The following table gives the shear modulus, lattice parameter a and density of states near the Fermi level of 9 crystals of the Cu3Au type. Every value in it was calculated with r2SCAN in GPAW.

```json
[
  {"crystal": "LaTl3", "shear modulus (GPa)": 22.0, "a (Å)": 4.8527, "DOS within 0.2 eV of the Fermi level (states/eV per atom)": 0.5},
  {"crystal": "YSn3", "shear modulus (GPa)": 19.6, "a (Å)": 4.6947, "DOS within 0.2 eV of the Fermi level (states/eV per atom)": 0.5},
  {"crystal": "Mg3Sn", "shear modulus (GPa)": 29.2, "a (Å)": 4.4526, "DOS within 0.2 eV of the Fermi level (states/eV per atom)": 0.4},
  {"crystal": "NbZn3", "shear modulus (GPa)": 79.7, "a (Å)": 3.9032, "DOS within 0.2 eV of the Fermi level (states/eV per atom)": 0.3},
  {"crystal": "NbRu3", "shear modulus (GPa)": 134.3, "a (Å)": 3.8755, "DOS within 0.2 eV of the Fermi level (states/eV per atom)": 1.1},
  {"crystal": "FePd3", "shear modulus (GPa)": 69.9, "a (Å)": 3.8711, "DOS within 0.2 eV of the Fermi level (states/eV per atom)": 0.6},
  {"crystal": "GaRu3", "shear modulus (GPa)": 49.0, "a (Å)": 3.8051, "DOS within 0.2 eV of the Fermi level (states/eV per atom)": 1.4},
  {"crystal": "TiNi3", "shear modulus (GPa)": 109.9, "a (Å)": 3.5747, "DOS within 0.2 eV of the Fermi level (states/eV per atom)": 0.4},
  {"crystal": "FeNi3", "shear modulus (GPa)": 108.0, "a (Å)": 3.5197, "DOS within 0.2 eV of the Fermi level (states/eV per atom)": 0.6}
]
```

Of the crystals in the table, NbRu3 has the highest shear modulus (134.3 GPa) and YSn3 the lowest (19.6 GPa). As a rough rule, the larger the lattice parameter a, the lower the shear modulus, with some exceptions. Compare NbZn3 and GaRu3. The lattice parameter a is 3.9032 Å for NbZn3 and 3.8051 Å for GaRu3, the shear modulus 79.7 GPa and 49.0 GPa. Here the crystal with the larger lattice parameter a has the higher shear modulus, contrary to the trend. Another exception I want to point out is NbRu3 against FeNi3: NbRu3 has the larger lattice parameter a (3.8755 Å versus 3.5197 Å), but its shear modulus of 134.3 GPa is higher than the 108.0 GPa of FeNi3. A near match in lattice parameter a, 3.9032 Å for NbZn3 and 3.8755 Å for NbRu3, does not carry over to the shear modulus, which is 79.7 GPa and 134.3 GPa.